### Computed band gap, effective hole mass and effective electron mass for crystals that contain silicon

I calculated the band gap, effective hole mass and effective electron mass of 9 crystals that contain silicon with revTPSS, running VASP 6.6.1, and set out the values in the table below. The atomic positions and cell shapes are those obtained by an earlier relaxation with PBEsol. The mean atomic mass is derived from the formula of each crystal and not from the calculations.

```
crystal             band gap (eV)  hole mass (mₑ)  mean atomic mass (u)  electron mass (mₑ)
Li2ZrSiO5 (P4/nmm)          4.930           1.506                  23.7                 1.1
LaAlSi2O7 (C2)              4.771           1.619                  30.4                 0.5
Li2TiSiO5 (P4/nmm)          3.522           1.501                  18.9                 2.0
SiAs2O7 (P6_3/m)            3.400           2.901                  29.0                 0.5
Si5SnC6 (R3)                2.204           0.631                  27.6                 0.4
SiC (wurtzite)              2.112           0.712                  20.0                 0.3
Si2As2O (Cmc2_1)            1.113           0.607                  44.4                 0.4
ZrSiC2 (P3m1)               0.567           0.772                  35.8                 0.5
Si7Ge (R3m)                 0.483           0.211                  33.7                 0.3
```

There is a tendency, though not a strict one, for the effective hole mass to increase with the band gap. I note an exception in Li2ZrSiO5 and SiAs2O7. Although Li2ZrSiO5 has a larger band gap (4.930 eV) than SiAs2O7 (3.400 eV), its effective hole mass of 1.506 mₑ is smaller than the 2.901 mₑ found for SiAs2O7. I have separated the 5 crystals that contain oxygen from the rest. Their mean effective hole mass is 1.627 mₑ, against 0.582 mₑ for the others. The largest effective hole mass in the table belongs to SiAs2O7 and the smallest to Si7Ge. I should add that these calculations say nothing about whether each of these crystals can actually be made. Some are known only from calculations.